## Calculated minimum direct gap, density, volume per atom and formation energy for crystals of three elements

The table below lists the minimum direct gap, density, volume per atom and formation energy of 12 crystals of three elements, calculated with HSE06 in the unnamed plane-wave code.

```
crystal	structure	minimum direct gap (eV)	density (g/cm³)	volume per atom (Å³)	formation energy (eV/atom)
Cs4TlCl5	I4	5.3	3.6	41.966	-1.888
CsSrBr3	Pnma	5.5	3.8	40.418	-2.237
SnPb6Te7	R-3m	1.0	7.8	34.248	-0.441
GeSn4Te5	I4	0.7	6.3	31.402	-0.220
ZnGeSb2	I-42d	0.5	5.5	28.650	-0.068
Sr3SiO	Pnma	0.8	4.0	25.608	-1.356
GaAlAs2	I-42d	2.1	4.5	22.946	-0.544
CaZrF6	Fm-3m	9.3	2.6	19.512	-4.032
AlSiP3	Pnma	1.9	2.8	17.626	-0.387
BiVO4	I4_1/amd	3.9	6.3	14.273	-1.976
ZrCdN2	P3m1	2.4	7.0	13.765	-0.798
Nb6PbO16	Amm2	3.6	5.7	12.872	-2.608
```

The formation energy was highest for ZnGeSb2 (-0.068 eV/atom) and lowest for CaZrF6 (-4.032 eV/atom). As a rule, where the minimum direct gap was larger, the formation energy was lower.

The trend did not hold for Cs4TlCl5 compared with Nb6PbO16. Although Cs4TlCl5 had the larger minimum direct gap (5.3 eV versus 3.6 eV), its formation energy (-1.888 eV/atom) was higher than that of Nb6PbO16 (-2.608 eV/atom). Another departure from the tendency was recorded for GaAlAs2 against Sr3SiO. Although GaAlAs2 had the larger minimum direct gap of the two (2.1 eV versus 0.8 eV), its formation energy was higher than that of Sr3SiO (-0.544 eV/atom versus -1.356 eV/atom).